### Calculated density and volume per atom of crystals of two elements

For 16 crystals of two elements, the density and volume per atom were calculated with LDA, using GPAW, and are collected in the following table. The mean atomic mass is not a result of the calculations but follows directly from the formula.

| crystal | structure | density (g/cm³) | mean atomic mass (u) | volume per atom (Å³) |
|---|---|---|---|---|
| VH2 | fluorite | 4.3 | 17.65 | 6.78 |
| MgB2 | P6/mmm | 2.8 | 15.31 | 9.19 |
| ZrB2 | P6/mmm | 6.3 | 37.61 | 9.84 |
| CaF2 | P4/mmm | 3.4 | 26.02 | 12.61 |
| BeS | zinc blende | 2.5 | 20.54 | 13.87 |
| ScF3 | ReO3 type | 2.7 | 25.49 | 15.40 |
| MoS2 | P-3m1 | 5.4 | 53.36 | 16.38 |
| PtS2 | CdI2 type | 8.7 | 86.40 | 16.47 |
| ScS | rock salt | 3.9 | 38.51 | 16.51 |
| InPd | rock salt | 9.7 | 110.62 | 18.90 |
| Na2Au | I4/mcm | 5.7 | 80.98 | 23.44 |
| CuI | zinc blende | 6.2 | 95.22 | 25.57 |
| CaCl2 | rutile | 2.3 | 36.99 | 26.50 |
| HfTe2 | CdI2 type | 8.7 | 144.56 | 27.56 |
| SmBr2 | fluorite | 5.7 | 103.39 | 29.91 |
| LaTe | rock salt | 6.9 | 133.25 | 31.88 |

The mean atomic mass and the volume per atom broadly rise together: the crystals with a higher mean atomic mass mostly have a larger volume per atom. Against this tendency, PtS2 has a higher mean atomic mass than CaCl2 (86.40 u against 36.99 u) and still a smaller volume per atom (16.47 Å³ against 26.50 Å³). The volume per atom ranges from 6.78 Å³ for VH2 to 31.88 Å³ for LaTe. Similar values of mean atomic mass, 37.61 u for ZrB2 and 36.99 u for CaCl2, go here with clearly different volumes per atom: 9.84 Å³ and 26.50 Å³.